Computed volumes per atom: crystals of space group P4/mmm

In the table, 8 crystals of space group P4/mmm are given with their volumes per atom, which were obtained from PBE calculations in VASP 6.6.1. No calculation is needed for the mean atomic mass, which is given by the formula.

```
crystal   mean atomic mass (u)  volume per atom (Å³)
Sr2HfO2                   77.1                  27.4
Zr2SeS2                   65.1                  23.7
Dy3Be2Se                  97.4                  20.7
ScSi2                     33.7                  20.2
GaCuSe2                   72.8                  18.8
LaTiH3                    38.0                  14.2
Ti2NO                     31.4                   9.7
GaB3                      25.5                   8.8
```

Crystals with a higher mean atomic mass tend to have a larger volume per atom as well. An exception is found for Dy3Be2Se and Sr2HfO2: the mean atomic mass of Dy3Be2Se is higher (97.4 u against 77.1 u), yet its volume per atom is smaller (20.7 Å³ against 27.4 Å³). The volume per atom of Sr2HfO2, 27.4 Å³, is the largest value in the table. At the other end, 8.8 Å³ is obtained for GaB3.